This table gives Debye temperature and elastic constant C44 for 10 crystals of space group P-62m, all values calculated with SevenNet-0 in SevenNet.

| crystal | elastic Debye temperature (K) | C44 (GPa) |
|---|---|---|
| ThCs2F6 | 205 | 10 |
| Hf5Cd | 85 | 12 |
| ThK2F6 | 251 | 13 |
| ThRb2F6 | 229 | 13 |
| Zr6Ga2Ag | 155 | 20 |
| ThNa2F6 | 275 | 22 |
| ZrNiSn | 222 | 30 |
| Co3W3Si2Ge | 282 | 54 |
| Hf3Co3Si2Ge | 308 | 72 |
| TaNb5C6 | 469 | 105 |

The Debye temperature ranges from 85 K for Hf5Cd to 469 K for TaNb5C6. In most cases the elastic constant C44 is higher where the Debye temperature is higher. ThK2F6 departs from this: its Debye temperature is higher than that of ZrNiSn (251 K against 222 K), yet its elastic constant C44 is lower (13 GPa against 30 GPa). The Debye temperature decreases steadily down the group: ThNa2F6 275 K, ThK2F6 251 K, ThRb2F6 229 K, ThCs2F6 205 K.